## Calculated minimum direct gaps of crystals that contain carbon

Calculations with HSE06 in the unnamed plane-wave code supplied the minimum direct gaps shown below for 9 crystals that contain carbon. The geometries were taken from an earlier relaxation with PBE. Mean atomic masses are derived from the formulae, not from the calculations.

```json
[
  {"crystal": "SiGe2Pb3C6", "structure": "P31m", "minimum direct gap (eV)": 1.11, "mean atomic mass (u)": 72.25},
  {"crystal": "HfSiC2", "structure": "P6_3mc", "minimum direct gap (eV)": 1.74, "mean atomic mass (u)": 57.65},
  {"crystal": "ScGa3C3", "structure": "P6_3/mmc", "minimum direct gap (eV)": 2.43, "mean atomic mass (u)": 41.45},
  {"crystal": "Sn2CO6", "structure": "C222", "minimum direct gap (eV)": 3.33, "mean atomic mass (u)": 38.38},
  {"crystal": "GeSnC6", "structure": "P-42m", "minimum direct gap (eV)": 1.83, "mean atomic mass (u)": 32.93},
  {"crystal": "Si6SnC7", "structure": "R3m", "minimum direct gap (eV)": 3.38, "mean atomic mass (u)": 26.52},
  {"crystal": "KCaCO3F", "structure": "P-6m2", "minimum direct gap (eV)": 6.06, "mean atomic mass (u)": 22.60},
  {"crystal": "SiC", "structure": "wurtzite", "minimum direct gap (eV)": 5.02, "mean atomic mass (u)": 20.05},
  {"crystal": "CO2", "structure": "P4_12_12", "minimum direct gap (eV)": 9.07, "mean atomic mass (u)": 14.67}
]
```

In this table the largest minimum direct gap belongs to CO2 (9.07 eV) and the smallest to SiGe2Pb3C6 (1.11 eV). As a rule, though not without exceptions, the crystals whose minimum direct gap is larger have the lower mean atomic mass. The tendency does not hold for ScGa3C3 and GeSnC6. With a minimum direct gap of 2.43 eV, ScGa3C3 exceeds GeSnC6 (1.83 eV), while its mean atomic mass of 41.45 u is higher than the 32.93 u of GeSnC6.